All values in the table are calculated. They cover the density and volume per atom of 6 crystals that contain nickel and come from r2SCAN runs in VASP 6.6.1.

```
crystal       structure  density (g/cm³)  volume per atom (Å³)
Mg2Ni            I4/mcm             3.55                 16.72
Al8CoNi3          Pm-3m             4.20                 14.85
Al4CoNi          P4/mmm             4.22                 14.80
BaNi4O8            R-3m             4.70                 13.59
CoNi4Si10          Immm             4.98                 12.78
Ni2B       antifluorite             7.62                  9.31
```

At the top end, Ni2B reaches a density of 7.62 g/cm³, and at the bottom end Mg2Ni has 3.55 g/cm³. Sorted by volume per atom, the crystals fall in exactly the reverse order to that by density.